I calculated the maximum shift of a host atom and outward shift of the neighbours of 13 phosphorus vacancies with SevenNet-0+D3(BJ), using SevenNet 0.13.0, and collected the results in the following table.

| crystal | crystal structure | defect | max. shift of a host atom (Å) | mean outward shift of neighbours (Å) |
|---|---|---|---|---|
| In2AsP | P3m1 | P vacancy, cell of 35 atoms | 0.48 | -0.45 |
| GaInAsP | R3m | P vacancy, cell of 27 atoms | 0.49 | -0.44 |
| Al2SbP | R3m | P vacancy, cell of 27 atoms | 1.51 | -0.40 |
| Al2AsP | P-4m2 | P vacancy, cell of 63 atoms | 0.39 | -0.39 |
| Al2Ga4InP7 | R3m | P vacancy (site 1 of 7), cell of 41 atoms | 1.23 | -0.37 |
| AlGaIn2AsP3 | Amm2 | P vacancy (next to 1 Al, 1 Ga and 2 In), cell of 31 atoms | 0.53 | -0.33 |
| Al5As3P2 | R3m | P vacancy (site 1 of 2), cell of 39 atoms | 0.81 | -0.33 |
| Al2GaP3 | P3m1 | P vacancy (next to 4 Al), cell of 23 atoms | 0.45 | -0.31 |
| Al2GaIn2P5 | Pm | P vacancy (site 8 of 10), cell of 39 atoms | 0.67 | -0.30 |
| Al2InAsP2 | P3m1 | P vacancy (next to 3 Al and 1 In), cell of 23 atoms | 1.19 | -0.29 |
| AlGaPN | P3m1 | P vacancy (next to 1 Al and 3 Ga), −1% biaxial strain in the (0001) plane, cell of 31 atoms | 0.44 | -0.23 |
| Al2PN | R3m | P vacancy, cell of 27 atoms | 0.39 | -0.20 |
| Li2TaPO6 | R3 | P vacancy, cell of 39 atoms | 0.86 | 0.19 |

Sorting the crystals by maximum shift of a host atom did not bring them into any recognisable order of outward shift of the neighbours.